**Nitrogen-doped crystals that contain boron: substitution energy, distance to the site's neighbours and change in volume per atom**

For 10 nitrogen-doped crystals that contain boron, the substitution energy, distance to the site's neighbours and change in volume per atom were calculated with r2SCAN, using the unnamed plane-wave code, and are given below.

| crystal | crystal structure | defect | substitution energy (eV) | mean distance to neighbours (Å) | change in volume (%) |
|---|---|---|---|---|---|
| Mo3B | Cmcm | N-doped, cell of 24 atoms | 1.2 | 2.31 | -0.8 |
| Sc3InB | Pm-3m | N-doped, cell of 35 atoms | -4.2 | 2.27 | -2.2 |
| LaRh3B | Pm-3m | N-doped, cell of 40 atoms | 1.7 | 2.10 | -0.2 |
| AlMoB | Cmcm | N-doped, cell of 30 atoms | 3.2 | 1.96 | 1.4 |
| ScB2 | P6/mmm | N-doped, cell of 24 atoms | 0.7 | 1.83 | -1.9 |
| Ga3BSbP3 | Pmm2 | N-doped, cell of 32 atoms | 1.2 | 1.80 | -1.1 |
| B13C2 | R-3m | N-doped, cell of 60 atoms | 0.3 | 1.75 | -0.6 |
| VB2 | P6/mmm | N-doped, cell of 24 atoms | 3.6 | 1.64 | 0.8 |
| ThB2C | R-3m | N-doped, cell of 24 atoms | 1.9 | 1.46 | -1.3 |
| BaGeB2O6 | R-3 | N-doped, cell of 40 atoms | 4.8 | 1.43 | 0.6 |

The substitution energy tended to follow the change in volume per atom. Crystals whose change in volume per atom was larger generally showed a higher substitution energy. The tendency did not hold for N-doped B13C2 and N-doped ThB2C. N-doped B13C2 had a change in volume per atom of -0.6 % and a substitution energy of 0.3 eV, while N-doped ThB2C had -1.3 % and 1.9 eV, so the larger change in volume per atom came with the lower substitution energy.